# Minimum direct gap, effective electron mass and effective hole mass of crystals of space group Imm2

We take 17 crystals of space group Imm2 and compare their minimum direct gap, effective electron mass and effective hole mass, calculated with mBJ using VASP. Structure relaxation was done first, with r2SCAN, and the values here build on those structures. Mean atomic mass is read off the composition, so it is not a result of the runs.

| crystal | mean atomic mass (u) | minimum direct gap (eV) | electron mass (mₑ) | hole mass (mₑ) |
|---|---|---|---|---|
| AlIn2Sb3 | 104 | 0.82 | 0.06 | 0.1 |
| Al3Sb2As | 67 | 1.75 | 0.31 | 0.3 |
| Mg4Cd3O7 | 39 | 2.98 | 0.40 | 1.8 |
| Al2GaB2As5 | 52 | 1.02 | 0.37 | 0.3 |
| Lu4Cu4Se7S | 96 | 1.98 | 0.34 | 1.6 |
| Zn2CdHg2S5 | 80 | 1.86 | 0.23 | 0.6 |
| MgZn2Te3 | 90 | 2.66 | 0.19 | 0.4 |
| Zn2HgSe2S | 87 | 1.61 | 0.18 | 0.4 |
| SiGe2SnO8 | 35 | 3.64 | 0.32 | 1.7 |
| Zn3CdHgSe5 | 90 | 1.72 | 0.17 | 0.4 |
| Al2GaSb2As | 74 | 1.25 | 0.20 | 0.2 |
| AlIn2As3 | 80 | 1.18 | 0.09 | 0.2 |
| Si2SnPbO8 | 43 | 2.81 | 0.32 | 1.8 |
| Si2GeSnO8 | 31 | 4.46 | 0.37 | 1.6 |
| Zn7SeS6 | 52 | 3.34 | 0.25 | 0.6 |
| HfSi2SnO8 | 40 | 4.73 | 0.41 | 1.9 |
| Ga2InSb3 | 103 | 0.51 | 0.03 | 0.1 |

Looking at effective electron mass, the range runs from 0.03 mₑ for Ga2InSb3 up to 0.41 mₑ for HfSi2SnO8. As the effective hole mass goes up, the effective electron mass mostly goes up with it. The trend fails for Zn2CdHg2S5 and Al2GaB2As5. Zn2CdHg2S5 leads in effective hole mass, 0.6 mₑ to 0.3 mₑ, and yet its effective electron mass of 0.23 mₑ is smaller than the 0.37 mₑ of Al2GaB2As5.